**Densities of states near the Fermi level of crystals of two elements**

For 12 crystals of two elements, the densities of states near the Fermi level were calculated with PBE using GPAW, and the results are given below. The mean atomic mass followed from the formula and was not part of the calculated results.

| crystal | structure | DOS within 0.2 eV of the Fermi level (states/eV per atom) | mean atomic mass (u) |
|---|---|---|---|
| Al6Co | C2/m | 0.44 | 31.55 |
| AlCu5 | C2/m | 0.29 | 57.45 |
| Ni3O2 | R-3m | 0.96 | 41.62 |
| TiNb | CsCl type | 2.05 | 70.39 |
| Al3Cu | Cu3Au type | 0.35 | 36.12 |
| ZrV2 | cubic Laves | 2.11 | 64.37 |
| BaSi2 | I4/mmm | 0.39 | 64.50 |
| In3Ag7 | P3m1 | 0.35 | 109.95 |
| FeO | rock salt | 0.65 | 35.92 |
| WMo | P4/mmm | 0.55 | 139.90 |
| Hf5Te4 | I4/m | 0.55 | 155.87 |
| TiAl2 | Cmmm | 0.44 | 33.94 |

Comparing mean atomic mass with density of states near the Fermi level for these crystals gave no clear tendency in either direction. Although ZrV2 and BaSi2 were nearly matched in mean atomic mass (64.37 u against 64.50 u), the density of states near the Fermi level came out at 2.11 states/eV per atom for ZrV2 and 0.39 states/eV per atom for BaSi2. The 4 crystals that contain aluminium had a mean density of states near the Fermi level of 0.38 states/eV per atom, the others one of 0.95 states/eV per atom.